**Computed maximum shift of a host atom, defect formation energy and outward shift of the neighbours: point defects in crystals that contain niobium**

The maximum shift of a host atom, defect formation energy and outward shift of the neighbours of 14 point defects in crystals that contain niobium in this table come from SevenNet-l3i5 calculations in SevenNet 0.13.0.

| crystal | crystal structure | defect | max. shift of a host atom (Å) | defect formation energy (eV) | mean outward shift of neighbours (Å) |
|---|---|---|---|---|---|
| YNbO4 | P2/c | Nb vacancy, cell of 23 atoms | 0.651 | 16.079 | 0.21 |
| KNbO3 | P4mm | O vacancy (next to 1 Nb), cell of 29 atoms | 0.321 | 4.810 | 0.32 |
| Hf2TiNbN4 | Pmmm | Ti-on-Nb antisite, cell of 32 atoms | 0.090 | -1.432 | -0.08 |
| K3TaNb2O9 | Amm2 | K vacancy (site 1 of 2), cell of 29 atoms | 0.040 | 4.056 | 0.03 |
| TiNbGe4 | F222 | Nb vacancy, cell of 35 atoms | 0.177 | 2.576 | -0.05 |
| BaSrNb2O6 | P4/mmm | O vacancy (site 3 of 3), cell of 29 atoms | 0.099 | 6.008 | -0.01 |
| K2TaNbO6 | Cm | O vacancy (site 4 of 4), cell of 29 atoms | 0.148 | 5.361 | 0.08 |
| Ta3Nb2C5 | R-3m | Ta vacancy (site 2 of 2), cell of 39 atoms | 0.079 | 4.269 | 0.07 |
| LiNbO3 | R3c | Li vacancy, cell of 39 atoms | 0.141 | 4.719 | 0.11 |
| NaLiNb2O6 | R3 | Nb-on-Na antisite, cell of 40 atoms | 0.400 | 1.796 | -0.18 |
| TaNbO5 | Pm | O vacancy (site 5 of 5), cell of 27 atoms | 0.315 | 4.996 | 0.30 |
| NbP | WC type | P vacancy, cell of 35 atoms | 0.033 | 3.174 | 0.00 |
| TaNbP2O10 | P4mm | O vacancy (site 3 of 4), cell of 27 atoms | 0.257 | 6.146 | 0.26 |
| TaNb5As6 | P-6m2 | As vacancy (site 3 of 3), cell of 35 atoms | 0.058 | 3.299 | -0.02 |

The defect formation energy is highest for the Nb vacancy in YNbO4, at 16.079 eV, and lowest for the Ti-on-Nb antisite in Hf2TiNbN4, at -1.432 eV. Where the outward shift of the neighbours is larger, the defect formation energy is usually higher too. Compare the Li vacancy in LiNbO3 and the O vacancy in BaSrNb2O6: the outward shift of the neighbours is larger for the Li vacancy in LiNbO3 (0.11 Å, against -0.01 Å), but the defect formation energy is lower (4.719 eV, against 6.008 eV). Defect energies are for neutral defects, with atoms exchanged with the pure elements.